Results for crystals of space group P3m1 that contain selenium: density of states near the Fermi level and lattice parameter a

Listed below are 14 crystals of space group P3m1 that contain selenium with their density of states near the Fermi level and lattice parameter a. All values were calculated with PBE+D3(BJ) in VASP.

| crystal | DOS within 0.2 eV of the Fermi level (states/eV per atom) | a (Å) |
|---|---|---|
| TaSeS | 0.494 | 3.3604 |
| TiMoTeSe3 | 0.313 | 3.4185 |
| ZrVSe2S2 | 0.351 | 3.5009 |
| HfTaVSe6 | 0.456 | 3.5138 |
| HfVPtSe6 | 0.329 | 3.6424 |
| VSnSe4 | 0.427 | 3.6444 |
| TaSn2Te3Se3 | 0.565 | 3.7944 |
| Hf2Te3Se | 0.289 | 3.8281 |
| VPd2Te4Se2 | 0.591 | 3.8529 |
| Pd2Te2SeS | 0.422 | 3.8611 |
| Sn3TeSe5 | 0.188 | 3.8693 |
| YMoSe3 | 0.484 | 3.9471 |
| GaAgSb2Se5 | 0.223 | 3.9486 |
| GaAuSe2 | 0.370 | 4.0615 |

In this table, the lattice parameter a does not follow the density of states near the Fermi level in any clear way. The mean lattice parameter a is 3.5562 Å among the 3 crystals that contain tantalum and 3.7795 Å among the others. The lattice parameter a ranges from 3.3604 Å for TaSeS to 4.0615 Å for GaAuSe2.